### Effective electron mass and band gap in a set of sheets that contain oxygen

The following table contains calculated values: the effective electron mass and band gap of 10 sheets that contain oxygen, obtained with rev-vdW-DF2 in VASP.

| crystal | form | electron mass (mₑ) | band gap (eV) |
|---|---|---|---|
| WMoO6 | single layer | 0.497 | 1.16 |
| LiSbO2 | 3 layers | 0.368 | 0.99 |
| B2O3 | 2 layers | 0.596 | 4.94 |
| Hg2MoO4 | 2 layers | 0.476 | 1.99 |
| LiH2NO3 | single layer | 3.098 | 2.51 |
| PbO | 2 layers | 0.483 | 2.04 |
| CdH2O2 | single layer | 0.441 | 2.13 |
| CrClO | single layer | 0.975 | 0.67 |
| NiH2O2 | 3 layers | 0.805 | 0.86 |
| WMo3O12 | 2 layers | 0.563 | 1.16 |

Of the crystals listed, LiH2NO3 has the largest effective electron mass, 3.098 mₑ, and LiSbO2 the smallest, 0.368 mₑ. For this set, the band gap and the effective electron mass appear to be unrelated. A mean effective electron mass of 1.448 mₑ is found for the 3 crystals that contain hydrogen, compared with 0.565 mₑ for the rest.